### Outward shift of the neighbours, maximum shift of a host atom and defect formation energy of point defects in crystals that contain silicon

Below are 8 point defects in crystals that contain silicon with their outward shift of the neighbours, maximum shift of a host atom and defect formation energy, all computed at the PET-OMat-S level using UPET.

| crystal | crystal structure | defect | mean outward shift of neighbours (Å) | max. shift of a host atom (Å) | defect formation energy (eV) |
|---|---|---|---|---|---|
| SiGe2 | P3m1 | Ge-on-Si antisite (site 4 of 4), cell of 48 atoms | 0.04 | 0.0 | 0.04 |
| Si4GeC | P3m1 | C vacancy, cell of 23 atoms | -0.23 | 1.3 | -0.77 |
| Si4Ge3C | Cm | Si vacancy (site 1 of 4), cell of 31 atoms | -0.22 | 1.8 | 1.36 |
| NiPtIr2Si4 | Pm | Si vacancy (site 4 of 4), cell of 31 atoms | 0.01 | 0.1 | 2.79 |
| SiGe11 | Cm | Ge vacancy (site 2 of 11), cell of 23 atoms | -0.17 | 0.4 | 2.38 |
| SiGe5N8 | I-4 | N vacancy (next to 3 Ge), cell of 27 atoms | -0.08 | 0.1 | 2.15 |
| HfTi3Si4 | Pm | Si vacancy (site 3 of 4), cell of 31 atoms | -0.01 | 0.1 | 2.45 |
| WMo2Si6 | C222 | Mo vacancy, cell of 35 atoms | -0.07 | 0.1 | 2.88 |

In this set, the outward shift of the neighbours is largest for the Ge-on-Si antisite in SiGe2 (0.04 Å) and smallest for the C vacancy in Si4GeC (-0.23 Å). Crystals with a larger maximum shift of a host atom tend to have a smaller outward shift of the neighbours. Despite a maximum shift of a host atom of 1.8 Å, larger than the 1.3 Å of the C vacancy in Si4GeC, the Si vacancy in Si4Ge3C has an outward shift of the neighbours of -0.22 Å, which is larger than the -0.23 Å of the C vacancy in Si4GeC. Mean outward shift of the neighbours: -0.13 Å for the 5 crystals that contain germanium, -0.02 Å for the others. Energies of the defects, all neutral, refer to exchange of atoms with the pure elements.